### Point defects in crystals that contain niobium compared by maximum shift of a host atom, outward shift of the neighbours and defect formation energy

Each of the 11 point defects in crystals that contain niobium in the table has its maximum shift of a host atom, outward shift of the neighbours and defect formation energy listed, as calculated with PBE+D3(BJ) in GPAW.

```
crystal    crystal structure                                                     defect  max. shift of a host atom (Å)  mean outward shift of neighbours (Å)  defect formation energy (eV)
NbSbI4Cl4               Imm2                  I vacancy (1-fold site), cell of 29 atoms                          0.741                                 0.304                           1.7
NbSeS                  P-6m2                                S vacancy, cell of 23 atoms                          0.441                                 0.154                           2.8
TaNbSe3S                P3m1                                S vacancy, cell of 23 atoms                          0.381                                 0.191                           3.1
Nb2SeS3                 P3m1                               Se vacancy, cell of 23 atoms                          0.379                                 0.141                           2.2
Nb2Se3S                 P3m1        Nb vacancy (next to 3 S and 3 Se), cell of 23 atoms                          0.189                                 0.057                           4.9
NbW3Se4S4                 Pm  Se-on-W antisite (next to 2 S and 4 Se), cell of 24 atoms                          0.177                                 0.092                           5.0
NbSnSe4                P-3m1                               Sn vacancy, cell of 23 atoms                          0.127                                -0.117                           3.6
NbWSe3S                 P3m1                 Se vacancy (site 1 of 3), cell of 23 atoms                          0.089                                -0.071                           3.4
NbMoS4                 P-3m1                               Nb vacancy, cell of 35 atoms                          0.064                                -0.049                           6.1
NbWSe4                  Pmmn                               Nb vacancy, cell of 23 atoms                          0.064                                -0.003                           5.1
NbS2                P6_3/mmc                               Nb vacancy, cell of 23 atoms                          0.062                                 0.011                           2.3
```

The maximum shift of a host atom ranges from 0.062 Å for the Nb vacancy in NbS2 up to 0.741 Å for the I vacancy in NbSbI4Cl4. There is a tendency for the maximum shift of a host atom to be larger in crystals whose outward shift of the neighbours is larger. An exception appears with the Nb vacancy in NbS2 (outward shift of the neighbours 0.011 Å, maximum shift of a host atom 0.062 Å) and the Sn vacancy in NbSnSe4 (outward shift of the neighbours -0.117 Å, maximum shift of a host atom 0.127 Å): the crystal with the larger outward shift of the neighbours, the Nb vacancy in NbS2, has the smaller maximum shift of a host atom. The defect energies are for neutral defects, with atoms exchanged with the pure elements.